Summary of mean nearest-neighbour distance, Young's modulus and transverse speed of sound for crystals that contain thorium

We calculated the mean nearest-neighbour distance, Young's modulus and transverse speed of sound of 10 crystals that contain thorium with r2SCAN, using VASP, and the results are given below.

| crystal | mean nearest-neighbour distance (Å) | Young's modulus (GPa) | transverse speed of sound (km/s) |
|---|---|---|---|
| ThLaRu6B4 (P6/mmm) | 2.352 | 269.9 | 3.150 |
| ThRu3B2 (P6/mmm) | 2.359 | 284.9 | 3.098 |
| ThRu2Ge2 (I4/mmm) | 2.612 | 201.7 | 2.717 |
| Th2BrN2Cl (P4mm) | 2.662 | 98.9 | 2.203 |
| ThSc (P4/mmm) | 3.402 | 76.1 | 1.931 |
| Th2AsP (P4/mmm) | 3.123 | 100.6 | 1.927 |
| ThSn3 (Cu3Au type) | 3.355 | 79.3 | 1.813 |
| Th3Sc (Cu3Au type) | 3.518 | 78.4 | 1.768 |
| ThLaAg4 (P6/mmm) | 2.969 | 63.8 | 1.590 |
| ThAu (Cmcm) | 3.022 | 66.0 | 1.319 |

For mean nearest-neighbour distance, the extremes were Th3Sc at 3.518 Å and ThLaRu6B4 at 2.352 Å. On the whole, the transverse speed of sound fell as the mean nearest-neighbour distance rose, though not in every case. A counterexample was ThSc compared with ThLaAg4. Its mean nearest-neighbour distance of 3.402 Å exceeded the 2.969 Å of ThLaAg4, but its transverse speed of sound of 1.931 km/s was higher than the 1.590 km/s of ThLaAg4.